Data: change in volume per atom and distance to the site's neighbours of point defects in crystals that contain tellurium

10 point defects in crystals that contain tellurium, change in volume per atom and distance to the site's neighbours. All values calculated with PBEsol in VASP.

```
crystal      crystal structure                                                              defect  change in volume (%)  mean distance to neighbours (Å)
Ag2Te                   P2_1/c                                           P-doped, cell of 24 atoms                -1.753                             2.68
Cd2HgTe3                    Pm                                          Zn-doped, cell of 24 atoms                -1.598                             2.67
Cd4TeSeS2                  R3m                                                            6.25% Al                -0.342                             2.42
Cd3HgTe4                   R3m                                          Sb-doped, cell of 32 atoms                -0.332                             2.73
AlCuTe2                   P3m1                                                            5.56% Cl                 0.248                             2.89
Zn4Hg2TeSe5               P3m1                                                            16.7% Tl                 0.874                             2.80
HfCu2Te3                  C2/m                                          Zn-doped, cell of 24 atoms                 0.909                             2.80
HgCdTe2                    R3m                                                            14.3% In                 1.193                             2.84
MgCdTe2                    R3m  In-doped, −2% biaxial strain in the (0001) plane, cell of 28 atoms                 1.311                             2.90
Mg4Te2SeS                 Amm2                                          Br-doped, cell of 32 atoms                 2.713                             2.84
```

Br-doped Mg4Te2SeS has the largest change in volume per atom in the table (2.713 %), P-doped Ag2Te the smallest (-1.753 %). As a tendency, distance to the site's neighbours is larger in crystals whose change in volume per atom is larger. Cd4TeSeS2 with 6.25% Al and P-doped Ag2Te depart from this. The change in volume per atom of Cd4TeSeS2 with 6.25% Al is larger (-0.342 % against -1.753 %), but its distance to the site's neighbours is smaller (2.42 Å against 2.68 Å).